## Results for crystals with the fluorite structure: transverse speed of sound, Poisson's ratio, elastic constant C11 and minimum direct gap

Here you find 7 crystals with the fluorite structure. For each of them, the transverse speed of sound, Poisson's ratio, elastic constant C11 and minimum direct gap were calculated with PBE in SIESTA 5.4.2, and the table shows the results.

| crystal | transverse speed of sound (km/s) | Poisson's ratio | C11 (GPa) | minimum direct gap (eV) |
|---|---|---|---|---|
| BaI2 | 1.3 | 0.34 | 38.6 | 3.95 |
| BaBr2 | 1.4 | 0.35 | 45.2 | 5.11 |
| BaCl2 | 1.9 | 0.33 | 53.7 | 5.85 |
| BaF2 | 2.4 | 0.31 | 98.8 | 6.76 |
| PbF2 | 1.6 | 0.39 | 111.2 | 4.47 |
| ZrO2 | 4.3 | 0.30 | 526.2 | 3.74 |
| HfO2 | 3.5 | 0.30 | 585.4 | 3.75 |

Moving one element down its group does not shift the Poisson's ratio in a single direction, as the series BaF2 0.31, BaCl2 0.33, BaBr2 0.35, BaI2 0.34 shows. Crystals with a higher transverse speed of sound tend to have a lower Poisson's ratio. One exception is PbF2, whose transverse speed of sound of 1.6 km/s is higher than the 1.3 km/s of BaI2, whilst its Poisson's ratio, 0.39, is higher than 0.34.